This entry collects quasiparticle mass enhancements of 14 crystals that contain tin. We calculated everything with PBEsol+DMFT, using w2dynamics 1.1.5 on the bands of Quantum ESPRESSO 7.5. Structures come from an earlier relaxation with r2SCAN. The calculations assume a paramagnet at 600 K. The mean atomic mass doesn't depend on the calculations at all. It follows from the formula.

| crystal | structure | mean atomic mass (u) | mass enhancement |
|---|---|---|---|
| Pd3Sn7 | Im-3m | 115.02 | 1.007 |
| NiAuSn2 | P-3m1 | 123.27 | 1.131 |
| Ni2CuSn3 | R-3c | 89.51 | 1.171 |
| TiSn | NiAs type | 83.29 | 1.190 |
| NiSn | CsCl type | 88.70 | 1.192 |
| NiCuAgSn | Pmmm | 87.20 | 1.216 |
| InNi3Sn2 | P6/mmm | 88.05 | 1.228 |
| Ni4Sn2BiSb | I4/mmm | 100.37 | 1.229 |
| In2Ni3Sn | P6/mmm | 87.40 | 1.319 |
| Cr3Sn | P6_3/mmc | 68.67 | 1.377 |
| Ga2Co3GeSn | C2/c | 72.51 | 1.482 |
| Ni3Sn | P6_3/mmc | 73.70 | 1.508 |
| Ni3Sn | I4/mmm | 73.70 | 1.524 |
| Ni3Sn | Cu3Au type | 73.70 | 1.600 |

Roughly speaking, quasiparticle mass enhancement runs against mean atomic mass: a higher mean atomic mass mostly goes with a smaller quasiparticle mass enhancement. Not every pair follows it. For Ni4Sn2BiSb the mean atomic mass is 100.37 u and for TiSn it is 83.29 u, but the quasiparticle mass enhancement of Ni4Sn2BiSb (1.229) is larger than that of TiSn (1.190). The quasiparticle mass enhancement of Ni3Sn (Cu3Au type) is largest in the table at 1.600, while that of Pd3Sn7 is smallest at 1.007.